**The formation energy and mean nearest-neighbour distance of crystals of space group P3m1 from calculations**

We use UPET 0.3.1 with PET-MAD-S 1.6 to calculate the formation energy and mean nearest-neighbour distance of 15 crystals of space group P3m1. The table shows the results.

| crystal | formation energy (eV/atom) | mean nearest-neighbour distance (Å) |
|---|---|---|
| Ge7SnC4 | 0.59 | 2.08 |
| Ga3Sb3As2N4 | 0.28 | 2.20 |
| HfSiGe2 | 0.27 | 2.46 |
| Ge2SnPb3 | 0.19 | 2.77 |
| TaWC2 | 0.13 | 2.02 |
| SrCa3Mg8 | -0.14 | 3.31 |
| ZnSiP2 | -0.28 | 2.25 |
| Al2SbP3 | -0.28 | 2.40 |
| K3NaAu8 | -0.33 | 2.99 |
| GaIn5As6 | -0.37 | 2.59 |
| AlGa3As2P2 | -0.52 | 2.40 |
| Zn5CdTe5Se | -0.60 | 2.62 |
| Zn2Cd3HgSe6 | -0.69 | 2.56 |
| Be2CdHgS4 | -0.74 | 2.24 |
| CaZn2Cd3S6 | -1.06 | 2.45 |

Sorting the crystals by mean nearest-neighbour distance does not bring the formation energy into any clear order. Of all the crystals here, Ge7SnC4 shows the highest formation energy, at 0.59 eV/atom, while CaZn2Cd3S6 shows the lowest formation energy, at -1.06 eV/atom.